# Mean nearest-neighbour distance and effective electron mass of crystals that contain indium

Calculations with r2SCAN in VASP give the mean nearest-neighbour distance and effective electron mass shown here. The set holds 13 crystals that contain indium. The formula fixes the mean atomic mass. It is not an output of the calculations.

| crystal | mean nearest-neighbour distance (Å) | mean atomic mass (u) | electron mass (mₑ) |
|---|---|---|---|
| AlGa2In3Sb6 (Cm) | 2.720 | 103 | 0.03 |
| AlGaIn2Sb2As2 (Pmm2) | 2.587 | 90 | 0.03 |
| AlGaIn2Sb2As2 (P-4m2) | 2.612 | 90 | 0.04 |
| Al2GaIn2SbAs4 (Cm) | 2.509 | 77 | 0.06 |
| AlIn3N4 (Pm) | 2.021 | 53 | 0.11 |
| Al2GaIn2N5 (I-4m2) | 1.985 | 42 | 0.19 |
| AlIn2BN4 (Pm) | 1.800 | 40 | 0.22 |
| GaInTeS2 (Imm2) | 2.413 | 75 | 0.25 |
| Y6ScInN8 (C2/m) | 2.388 | 50 | 0.29 |
| In2SiGeO7 (Cm) | 1.757 | 40 | 0.32 |
| Na2InH4IO4 (P4/nmm) | 1.444 | 30 | 0.40 |
| YSc4AlIn2N8 (C2/m) | 2.238 | 40 | 0.42 |
| MgZrInIr (F-43m) | 2.857 | 106 | 1.06 |

There is a tendency here. Crystals with a higher mean atomic mass mostly show a larger mean nearest-neighbour distance too. Take Al2GaIn2N5 and YSc4AlIn2N8. Al2GaIn2N5 has the higher mean atomic mass, 42 u against 40 u. But its mean nearest-neighbour distance is smaller, 1.985 Å against 2.238 Å. MgZrInIr has the largest mean nearest-neighbour distance in the table, at 2.857 Å. Na2InH4IO4 has the smallest mean nearest-neighbour distance, at 1.444 Å.